### Table of band gap, effective hole mass and effective electron mass for crystals of four elements

This table lists the band gap, effective hole mass and effective electron mass of 8 crystals of four elements, as calculated with r2SCAN in the unnamed plane-wave code. Structures used here come from an earlier relaxation with r2SCAN+D3(BJ). The column for mean atomic mass is derived from the formula alone.

```
crystal    structure  mean atomic mass (u)  band gap (eV)  hole mass (mₑ)  electron mass (mₑ)
BiSbTe2S         R3m                 123.6           0.36            0.33                 0.5
In8TeSe6S         Cm                  97.0           0.83            0.23                 0.1
HfSnSe2S2       P3m1                  86.5           0.94            0.35                 0.4
ZrSnSe2S2       P3m1                  72.0           0.87            0.35                 0.5
GeSnSe2S2       P3m1                  68.9           0.32            0.48                 0.4
TiSnSe2S2       P3m1                  64.8           0.35            0.20                 0.7
NaHf2HO5          Cm                  51.2           3.49            1.57                 0.6
NaZr2HO5          Cm                  31.8           3.27            1.60                 1.3
```

The largest effective electron mass in the table belongs to NaZr2HO5 (1.3 mₑ), the smallest to In8TeSe6S (0.1 mₑ). Crystals with a larger effective electron mass mostly have a lower mean atomic mass. Not every pair follows this. For BiSbTe2S, the effective electron mass is larger than for HfSnSe2S2 (0.5 mₑ against 0.4 mₑ), but the mean atomic mass is higher (123.6 u against 86.5 u). Effective electron mass falls at each step along TiSnSe2S2 0.7 mₑ, ZrSnSe2S2 0.5 mₑ, HfSnSe2S2 0.4 mₑ, where one element moves down its group. Averaged over the 5 crystals that contain selenium, the effective electron mass is 0.4 mₑ. For the rest it is 0.8 mₑ.